Calculations with PBE+U in GPAW 26.7.0 give the band gap and net spin moment per atom listed below for 8 crystals of space group R3m. Before these calculations, the structures were relaxed with PBE. The mean atomic mass follows from the chemical formula alone and is not a result of the calculations.

```json
[
  {"crystal": "CaZnFe4O8", "mean atomic mass (u)": 32.6, "band gap (eV)": 0.980, "net moment per atom (μB)": 0.71},
  {"crystal": "Li2FeCo3O8", "mean atomic mass (u)": 26.8, "band gap (eV)": 0.000, "net moment per atom (μB)": 0.36},
  {"crystal": "CaFe4HgO8", "mean atomic mass (u)": 42.3, "band gap (eV)": 0.607, "net moment per atom (μB)": 0.71},
  {"crystal": "CaFe4CuO8", "mean atomic mass (u)": 32.5, "band gap (eV)": 0.000, "net moment per atom (μB)": 0.64},
  {"crystal": "CaMgFe4O8", "mean atomic mass (u)": 29.7, "band gap (eV)": 1.195, "net moment per atom (μB)": 0.71},
  {"crystal": "CaCdFe4O8", "mean atomic mass (u)": 36.0, "band gap (eV)": 1.092, "net moment per atom (μB)": 0.71},
  {"crystal": "Li2MnCo3O8", "mean atomic mass (u)": 26.7, "band gap (eV)": 0.000, "net moment per atom (μB)": 0.39},
  {"crystal": "MgFe4NiO8", "mean atomic mass (u)": 31.0, "band gap (eV)": 1.663, "net moment per atom (μB)": 0.86}
]
```

- Of all crystals listed, MgFe4NiO8 has the largest net spin moment per atom (0.86 μB), while Li2FeCo3O8 has the smallest (0.36 μB).
- As a general tendency, the band gap is larger where the net spin moment per atom is larger.
- Averaged over the 5 crystals that contain calcium, the net spin moment per atom is 0.70 μB. For the remaining crystals the mean is 0.54 μB.

Not all of the crystals considered here are necessarily accessible, since calculations of this kind do not decide that, and some exist only on paper.